Electronic permittivity and band gap of crystals that contain barium, calculated values

Calculated electronic permittivity and band gap of 10 crystals that contain barium are collected in the table. All values were obtained with r2SCAN in the unnamed plane-wave code.

```json
[
  {"crystal": "BaCaW2S8", "structure": "I-4", "electronic relative permittivity": 5.6, "band gap (eV)": 1.5},
  {"crystal": "BaZrN2", "structure": "P4/nmm", "electronic relative permittivity": 6.8, "band gap (eV)": 1.5},
  {"crystal": "BaSnO3", "structure": "R-3c", "electronic relative permittivity": 4.3, "band gap (eV)": 1.6},
  {"crystal": "BaCaTi2O6", "structure": "Amm2", "electronic relative permittivity": 5.3, "band gap (eV)": 2.6},
  {"crystal": "Ba2ZnWO6", "structure": "Fm-3m", "electronic relative permittivity": 4.6, "band gap (eV)": 3.4},
  {"crystal": "Ba2YNbO6", "structure": "Fm-3m", "electronic relative permittivity": 4.4, "band gap (eV)": 3.5},
  {"crystal": "Ba2HfO4", "structure": "I4/mmm", "electronic relative permittivity": 4.1, "band gap (eV)": 3.8},
  {"crystal": "Ba2LuSbO6", "structure": "Fm-3m", "electronic relative permittivity": 4.0, "band gap (eV)": 4.4},
  {"crystal": "Ba3TaNbO8", "structure": "R3m", "electronic relative permittivity": 3.5, "band gap (eV)": 5.3},
  {"crystal": "BaF2", "structure": "P-62m", "electronic relative permittivity": 2.5, "band gap (eV)": 7.1}
]
```

A higher electronic permittivity is, in most cases, accompanied by a smaller band gap. The trend does not hold for Ba2ZnWO6 and BaSnO3. Although the electronic permittivity of Ba2ZnWO6 is higher (4.6 compared with 4.3), its band gap is larger, at 3.4 eV against 1.6 eV.